Calculated volume per atom, formation energy and density for crystals of two elements

For 13 crystals of two elements, the volume per atom, formation energy and density were calculated with PBEsol in VASP. The results are listed in the table below. The mean atomic mass is not a calculated result. It follows directly from the chemical formula.

| crystal | structure | mean atomic mass (u) | volume per atom (Å³) | formation energy (eV/atom) | density (g/cm³) |
|---|---|---|---|---|---|
| BeCu2 | cubic Laves | 45.4 | 11.7 | 0.3448 | 6.43 |
| PdIr5 | P-3m1 | 177.9 | 14.1 | 0.0301 | 20.90 |
| InAs | Immm | 94.9 | 22.6 | −0.0641 | 6.96 |
| GaAu5 | R32 | 175.8 | 16.8 | −0.0685 | 17.34 |
| Mn3Ge | Cu3Au type | 59.4 | 11.6 | −0.0727 | 8.50 |
| MgCd3 | P6_3/mmc | 90.4 | 20.5 | −0.0846 | 7.33 |
| Ga3Co2 | P-4c2 | 65.4 | 13.2 | −0.1797 | 8.21 |
| MoB4 | Immm | 27.8 | 8.4 | −0.2121 | 5.51 |
| CsSn | Cmcm | 125.8 | 47.6 | −0.2303 | 4.39 |
| Zr5Sb4 | P6_3/mcm | 104.8 | 21.6 | −0.7661 | 8.06 |
| Al2O3 | P-4m2 | 20.4 | 10.2 | −2.4643 | 3.31 |
| La2O3 | R-3 | 65.2 | 18.4 | −3.4213 | 5.88 |
| MgF2 | P4_2/mnm | 20.8 | 10.9 | −3.5698 | 3.17 |

- No crystal in the table exceeds the volume per atom of CsSn, which is 47.6 Å³, and none falls below that of MoB4, which is 8.4 Å³.
- Crystals with a higher mean atomic mass tend to have a larger volume per atom.
- The tendency does not hold for PdIr5 and InAs. The mean atomic mass of PdIr5, 177.9 u, is higher than that of InAs, 94.9 u, but its volume per atom, 14.1 Å³, is smaller than the 22.6 Å³ of InAs.
- Likewise, GaAu5 has a higher mean atomic mass than MgCd3 (175.8 u versus 90.4 u), while the volume per atom of GaAu5 is smaller (16.8 Å³ versus 20.5 Å³).